Calculated formation energy, volume per atom and effective electron mass for 12 crystals that contain magnesium (LDA, VASP 6.6.1). The mean atomic mass is not a calculated result but follows from the formula.

| crystal | structure | formation energy (eV/atom) | mean atomic mass (u) | volume per atom (Å³) | electron mass (mₑ) |
|---|---|---|---|---|---|
| Mg5Zn3Te2Se6 | P1 | -0.9167 | 65.4 | 25.5 | 0.15 |
| MgSiO3 | Pbcn | -3.2033 | 20.1 | 10.5 | 0.44 |
| Mg3Cd4HgSe8 | Pm | -0.7525 | 84.7 | 26.7 | 0.09 |
| MgZn3Be2Se6 | P31m | -0.7913 | 59.4 | 20.4 | 0.15 |
| MgZnO2 | P3m1 | -2.3562 | 30.4 | 11.5 | 0.28 |
| Mg2AsI | P3m1 | -0.7097 | 62.6 | 30.1 | 0.16 |
| Cs8Mg4Sb3AsI4 | P1 | -0.9314 | 105.4 | 42.5 | 0.20 |
| Mg2GaAgTe4 | I-42m | -0.5089 | 92.1 | 30.7 | 0.12 |
| Lu2MgO4 | I4/mmm | -3.5340 | 62.6 | 10.8 | 0.49 |
| Mg2Zn3CdSe6 | P31m | -0.8111 | 69.2 | 23.8 | 0.11 |
| MgSn2I3Br3 | P31m | -1.0877 | 98.0 | 32.9 | 0.30 |
| MgZn2CdO4 | P-4m2 | -1.8899 | 41.4 | 12.4 | 0.17 |

In crystals whose mean atomic mass is higher, the volume per atom is mostly larger. Mg2Zn3CdSe6 goes against this: its mean atomic mass is higher than that of Mg2AsI (69.2 u against 62.6 u), yet its volume per atom of 23.8 Å³ is smaller than the 30.1 Å³ of Mg2AsI. Split by whether they contain oxygen: 4 crystals do, with a mean volume per atom of 11.3 Å³, and the rest average 29.1 Å³. Of all entries, Cs8Mg4Sb3AsI4 shows the largest volume per atom (42.5 Å³) and MgSiO3 the smallest (10.5 Å³).